The table lists defect formation energy and maximum shift of a host atom for 18 point defects in crystals that contain antimony, calculated with PET-OMat-S in UPET.

```
crystal      crystal structure                                                                                       defect  defect formation energy (eV)  max. shift of a host atom (Å)
Sb                        R-3m                                                                 Sb vacancy, cell of 31 atoms                         1.381                           0.27
Al3SbAs2                  P3m1                                            Al-on-As antisite (site 4 of 4), cell of 36 atoms                         3.170                           0.10
In2SbP                     R3m                                    P-on-In antisite (next to 3 P and 1 Sb), cell of 28 atoms                         2.036                           0.24
MnIrSb            half-Heusler                                                            Sb interstitial, cell of 25 atoms                         0.689                           2.52
Al6SbAs4P                 P3m1                                                   As vacancy (site 3 of 4), cell of 47 atoms                         3.736                           0.37
Al6GaSb7                 I-4m2                                                            Al interstitial, cell of 29 atoms                         1.763                           0.11
NiSbSe                   P2_13                                                                 Sb vacancy, cell of 23 atoms                         1.353                           0.13
RuSb2                     Pnnm                    N interstitial, +0.8% biaxial strain in the (001) plane, cell of 25 atoms                         2.382                           0.49
Ga2InSb3                    Cm                                                   In vacancy (site 2 of 2), cell of 23 atoms                         1.898                           0.46
Mg3Sb2                   P-3m1                  Cu interstitial, −1.5% biaxial strain in the (0001) plane, cell of 46 atoms                         0.473                           0.39
Mg4InSb                   R-3m                                                             N interstitial, cell of 25 atoms                        −0.137                           2.09
In3SbP2                   P3m1  In vacancy (next to 3 P and 1 Sb), +2% biaxial strain in the (0001) plane, cell of 23 atoms                         1.844                           2.47
GaIn2Sb3                  P3m1                                                  Sb vacancy (next to 4 In), cell of 23 atoms                         1.926                           0.88
AlGa4Sb5                   R3m                                            Sb-on-Ga antisite (site 3 of 4), cell of 30 atoms                         1.584                           0.25
Al3In3SbAs5               P3m1                                         Al vacancy (next to 1 As and 3 Sb), cell of 35 atoms                         2.318                           0.40
AlGa2Sb2P                 P3m1                                         Sb vacancy (next to 3 Al and 1 Ga), cell of 23 atoms                         2.703                           0.89
AlGa2SbAs2                Imm2                                                                 Al vacancy, cell of 29 atoms                         2.274                           0.50
Ga4Sb3As                  P3m1                                            As-on-Sb antisite (site 1 of 3), cell of 32 atoms                        −0.286                           0.16
```

Maximum shift of a host atom and defect formation energy show no clear relation in this table. The Sb interstitial in MnIrSb has the largest maximum shift of a host atom, 2.52 Å. The Al-on-As antisite in Al3SbAs2 has the smallest, 0.10 Å. Neutral defects only. Each energy assumes atoms are exchanged with the pure elements.